# Computed mean nearest-neighbour distance and minimum optical phonon frequency, crystals of space group P-6m2

The table gives mean nearest-neighbour distance and minimum optical phonon frequency for 9 crystals of space group P-6m2, calculated with PBE+D3(BJ) in GPAW 26.7.0.

| crystal | mean nearest-neighbour distance (Å) | min. optical phonon at Γ (cm⁻¹) |
|---|---|---|
| GaCuTeSe | 2.47 | 21 |
| NbPI | 2.62 | 22 |
| NbPBr | 2.58 | 28 |
| MoSeS | 2.46 | 34 |
| NaGaTeSe | 2.65 | -46 |
| Ga2TeS | 2.48 | 21 |
| Al2PN | 2.11 | -309 |
| TaSeS | 2.53 | 20 |
| TaMoSe4 | 2.56 | 25 |

The lowest minimum optical phonon frequency is that of Al2PN, -309 cm⁻¹. The highest is that of MoSeS, 34 cm⁻¹. The mean nearest-neighbour distance and the minimum optical phonon frequency appear unrelated across this table. Among the crystals, the 3 that contain phosphorus average -86 cm⁻¹ in minimum optical phonon frequency. The others average 12 cm⁻¹. The table lists imaginary frequencies as negative values. Where one appears, the structure is not stable in this form.